Results for crystals of space group Imm2 that contain arsenic: lattice parameter a and Young's modulus

For 9 crystals of space group Imm2 that contain arsenic, lattice parameter a and Young's modulus were calculated with MACE-MPA-0+D3(BJ) in MACE 0.3.16. The table sums up what came out. Mean atomic mass is listed for reference only. It comes from the formula, not from the calculations.

\begin{tabular}{lrrr}
\hline
crystal & a (Å) & Young's modulus (GPa) & mean atomic mass (u) \\
\hline
In5Sb2As2P & 4.421 & 49 & 100 \\
AlGa2SbAs2 & 4.110 & 76 & 73 \\
Al2GaSbAs2 & 4.108 & 82 & 66 \\
Al3SbAs2 & 4.097 & 83 & 59 \\
Al3BiAs2 & 4.079 & 70 & 73 \\
Al4GaAs5 & 4.013 & 94 & 55 \\
Al3As2P & 3.945 & 101 & 44 \\
Al2GaAsP2 & 3.907 & 108 & 43 \\
Al2BSbAs2 & 3.856 & 87 & 56 \\
\hline
\end{tabular}

Sorting by Young's modulus mostly sorts by mean atomic mass in reverse: crystals with a higher Young's modulus generally show a lower mean atomic mass. Al2GaAsP2 comes out on top for Young's modulus with 108 GPa, while In5Sb2As2P sits at the bottom with 49 GPa. The 5 crystals that contain antimony have a mean Young's modulus of 75 GPa, against 93 GPa for the rest.